Calculated formation energy and effective electron mass for crystals of space group Imm2

Calculated formation energy and effective electron mass of 12 crystals of space group Imm2. Method PBEsol, program VASP.

```
crystal        formation energy (eV/atom)  electron mass (mₑ)
BaZrAl2O6                         -3.0470                 1.4
CaZrAl2O6                         -3.2235                 1.2
SrZrAl2O6                         -3.1763                 1.2
SrHfAl2O6                         -3.1923                 1.1
BaSr2CaZr4O12                     -3.3564                 0.7
SnSiO4                            -2.0737                 0.7
NaLi3Cu4O4                        -1.1239                 0.6
Cd2PbS3                           -0.4934                 0.6
CsK3Ag4O4                         -0.8035                 0.5
YSc2In2N5                         -1.1011                 0.3
Hg2PbTe2Se                        -0.1386                 0.2
Zn4CdTeSe4                        -0.5743                 0.1
```

- Effective electron mass is largest for BaZrAl2O6 (1.4 mₑ) and smallest for Zn4CdTeSe4 (0.1 mₑ).
- Crystals with a higher formation energy mostly have a smaller effective electron mass.
- Against the trend, BaZrAl2O6 has a higher formation energy than BaSr2CaZr4O12, -3.0470 eV/atom against -3.3564 eV/atom, while its effective electron mass of 1.4 mₑ is larger than the 0.7 mₑ of BaSr2CaZr4O12.
- Averaged over the 4 crystals that contain aluminium, effective electron mass is 1.2 mₑ. The remaining crystals average 0.5 mₑ.